**Crystals of space group Pm-3m and their formation energy and density of states near the Fermi level**

Using GPAW at the PBE level, we obtain the formation energy and density of states near the Fermi level for 8 crystals of space group Pm-3m. The table below summarizes them.

```
crystal   formation energy (eV/atom)  DOS within 0.2 eV of the Fermi level (states/eV per atom)
Zr3TiN4                      −1.7037                                                      0.399
HfTi3N4                      −1.6612                                                      0.447
Zr4CN3                       −1.5922                                                      0.298
Nb3AlN4                      −0.8330                                                      0.533
MgNi3C                       −0.1593                                                      0.886
TiTa3Si4                     −0.1581                                                      0.607
ZnNi3N                       −0.1245                                                      0.674
Ti3AlSi                       0.1206                                                      0.845
```

For the formation energy, Ti3AlSi marks the upper end of the table at 0.1206 eV/atom, and Zr3TiN4 marks the lower end at −1.7037 eV/atom. The formation energy and the density of states near the Fermi level largely move together: where the formation energy is higher, the density of states near the Fermi level is usually higher too.

Compare ZnNi3N with MgNi3C. The formation energy of ZnNi3N is higher (−0.1245 eV/atom against −0.1593 eV/atom), while its density of states near the Fermi level is lower (0.674 states/eV per atom against 0.886 states/eV per atom). If we separate the 5 crystals that contain nitrogen from the rest, their mean formation energy is −1.1829 eV/atom, against −0.0656 eV/atom for the remainder. For MgNi3C the formation energy is −0.1593 eV/atom, for TiTa3Si4 it is −0.1581 eV/atom, almost the same. The density of states near the Fermi level, in contrast, differs clearly: 0.886 states/eV per atom and 0.607 states/eV per atom.